The table lists the distance to the site's neighbours and maximum atomic spin moment of 7 bismuth-doped crystals. All values were calculated with PBEsol in the unnamed code.

```
crystal   crystal structure                      defect  mean distance to neighbours (Å)  max. spin moment of an atom (μB)
CsMnSb               P4/nmm  Bi-doped, cell of 24 atoms                            2.800                              3.80
CrNiSe2               P-3m1  Bi-doped, cell of 36 atoms                            2.685                              2.68
HfTi2VO8               Cmm2  Bi-doped, cell of 24 atoms                            2.286                              0.42
MgGeN2               Pna2_1  Bi-doped, cell of 32 atoms                            2.198                              0.19
SiO2                  I-42d  Bi-doped, cell of 48 atoms                            2.099                              0.16
SiN2                   Pa-3  Bi-doped, cell of 48 atoms                            2.192                              0.14
CaWO4                I4_1/a  Bi-doped, cell of 48 atoms                            2.444                              0.14
```

In this table, the distance to the site's neighbours of Bi-doped CsMnSb is the largest, at 2.800 Å. That of Bi-doped SiO2 is the smallest, at 2.099 Å. Crystals with a larger distance to the site's neighbours mostly have a larger maximum atomic spin moment as well. Bi-doped CaWO4 and Bi-doped MgGeN2 break the pattern. The distance to the site's neighbours is 2.444 Å for Bi-doped CaWO4 and 2.198 Å for Bi-doped MgGeN2. The maximum atomic spin moment is 0.14 μB for Bi-doped CaWO4 and 0.19 μB for Bi-doped MgGeN2, so that of Bi-doped CaWO4 is smaller.